**Computed minimum direct gaps across crystals that contain zinc**

So far, 9 crystals that contain zinc have been calculated with HSE06 in VASP 6.6.1, and their minimum direct gaps are listed in the table. The mean atomic mass is not a calculated result but follows from the formula.

| crystal | mean atomic mass (u) | minimum direct gap (eV) |
|---|---|---|
| ZnBeTe2 (I-42d) | 82 | 2.861 |
| Ba3ZnN2O (P4/mmm) | 74 | 1.337 |
| Zn3HgS4 (P3m1) | 66 | 1.898 |
| SrZnO2 (Pnma) | 46 | 3.844 |
| ZrZnN2 (P3m1) | 46 | 3.987 |
| Y2ZnNiO6 (R-3) | 40 | 3.009 |
| ZnAlPS (R3m) | 39 | 3.091 |
| ZnMoO4 (P2/c) | 38 | 3.772 |
| ZnGeO3 (Pnma) | 37 | 4.010 |

As a rule, a higher mean atomic mass goes along with a smaller minimum direct gap in this table. For ZrZnN2 and ZnAlPS, things go the other way: ZrZnN2 leads in mean atomic mass with 46 u against 39 u, but its minimum direct gap is larger, at 3.987 eV compared with 3.091 eV. The largest minimum direct gap in the table belongs to ZnGeO3, at 4.010 eV, and the smallest to Ba3ZnN2O, at 1.337 eV.